# A comparison of longitudinal speed of sound, transverse speed of sound and maximum zone-centre phonon frequency without LO shift in crystals of two elements

Using UPET with PET-OMAD-S, the longitudinal speed of sound, transverse speed of sound and maximum zone-centre phonon frequency without LO shift were calculated for 12 crystals of two elements, and the results are collected in the table below.

\begin{tabular}{lrrrr}
\hline
crystal & structure & longitudinal speed of sound (km/s) & transverse speed of sound (km/s) & max. phonon at Γ, no LO shift (cm⁻¹) \\
\hline
Mo6C5 & C2/m & 7.6 & 4.1 & 718 \\
NiW3 & Cu3Au type & 4.3 & 2.0 & 208 \\
BeH2 & P3\_121 & 8.6 & 5.4 & 2023 \\
Sr2Hg & I4/mmm & 2.6 & 1.6 & 115 \\
InPd3 & I4/mmm & 4.4 & 2.1 & 202 \\
W3Ge4 & I4/mmm & 5.3 & 3.1 & 255 \\
VC & rock salt & 9.3 & 5.4 & 570 \\
InN & wurtzite & 5.3 & 2.7 & 554 \\
Si5C3 & P-43m & 10.2 & 6.0 & 682 \\
WMo & P4/nmm & 5.3 & 2.7 & 233 \\
Cd3Pd2 & P-3m1 & 3.7 & 1.6 & 187 \\
ZnTe & wurtzite & 3.7 & 2.0 & 185 \\
\hline
\end{tabular}

BeH2 has the highest maximum zone-centre phonon frequency without LO shift in the table (2023 cm⁻¹), while the lowest maximum zone-centre phonon frequency without LO shift belongs to Sr2Hg (115 cm⁻¹). As a rough trend, the maximum zone-centre phonon frequency without LO shift is higher for crystals whose longitudinal speed of sound is higher. An exception is VC: its longitudinal speed of sound is higher than that of Mo6C5 (9.3 km/s against 7.6 km/s), yet its maximum zone-centre phonon frequency without LO shift is lower (570 cm⁻¹ against 718 cm⁻¹). Another case that does not fit is the comparison of Si5C3 with BeH2. Here Si5C3 reaches a higher longitudinal speed of sound of 10.2 km/s, compared with 8.6 km/s for BeH2, and yet its maximum zone-centre phonon frequency without LO shift of 682 cm⁻¹ is lower than the 2023 cm⁻¹ of BeH2.